**Ionisation energy, mean nearest-neighbour distance, electron affinity and net spin moment per atom for a set of films that contain manganese**

For 6 films that contain manganese, the ionisation energy, mean nearest-neighbour distance, electron affinity and net spin moment per atom were calculated with PBEsol using Quantum ESPRESSO 7.5. The results are given in the table.

| crystal | crystal structure | film | ionisation energy (eV) | mean nearest-neighbour distance (Å) | electron affinity (eV) | net moment per atom (μB) |
|---|---|---|---|---|---|---|
| CaMnO3(100) | Pnma | 10.6 Å | 5.47 | 1.92 | 5.146 | 0.60 |
| LiMnPO4(100) | I-4 | 4.8 Å | 4.57 | 1.66 | 2.348 | 0.71 |
| Na2MnCl4(010) | Pbam | 5.9 Å | 5.16 | 2.53 | 3.283 | 0.71 |
| K2MnF4(001) | I4/mmm | 6.6 Å | 2.00 | 2.29 | 1.138 | 0.71 |
| MnZnCl2F2(100) | Cmmm | 13.6 Å | 6.28 | 2.14 | 5.371 | 0.83 |
| MnF2(001) | rutile | 5.0 Å | 4.62 | 1.95 | 2.941 | 1.67 |

- The net spin moment per atom ranges from 0.60 μB for CaMnO3(100) to 1.67 μB for MnF2(001).
- The net spin moment per atom and the mean nearest-neighbour distance show no systematic relation here.
- Grouping the table by whether the crystals contain fluorine gives a mean net spin moment per atom of 1.07 μB for those 3 crystals and 0.67 μB for the others.